We calculate the densities of 9 crystals of three elements. We use PBE and run the calculations in VASP. The table below shows the results. No calculation gives the mean atomic mass. We take it from the formula.

| crystal | mean atomic mass (u) | density (g/cm³) |
|---|---|---|
| NbMo3Te8 (P-6m2) | 116.80 | 7.07 |
| VRu2Si6 (Fm-3m) | 46.84 | 5.38 |
| LaTlCl4 (R-3m) | 80.85 | 4.22 |
| Sc3BP2 (P6/mmm) | 34.60 | 2.63 |
| Ga2BAs3 (P6_3/mmc) | 62.50 | 5.37 |
| Na3LiB5 (P-62m) | 14.44 | 1.85 |
| LiTaO2 (Pmmm) | 54.97 | 7.53 |
| Si2GeN (P-4m2) | 35.70 | 3.85 |
| BeCdS4 (P2/m) | 41.61 | 3.81 |

Crystals with a higher density mostly have a higher mean atomic mass as well. An exception is VRu2Si6 against LaTlCl4. Its density is higher (5.38 g/cm³ against 4.22 g/cm³), yet its mean atomic mass is lower (46.84 u against 80.85 u). LaTlCl4 has heavier atoms than VRu2Si6, but it is still less dense. The reason is space: 31.8 Å³ per atom for LaTlCl4, 14.5 Å³ for VRu2Si6. With density as mass over volume per atom, the larger volume wins. Na3LiB5 shows the lowest density, 1.85 g/cm³. LiTaO2 shows the highest, 7.53 g/cm³. The 3 crystals that contain boron have a mean density of 3.28 g/cm³. The others have a mean of 5.31 g/cm³. PBE usually gives volumes slightly larger than measured ones. So its densities come out slightly too low.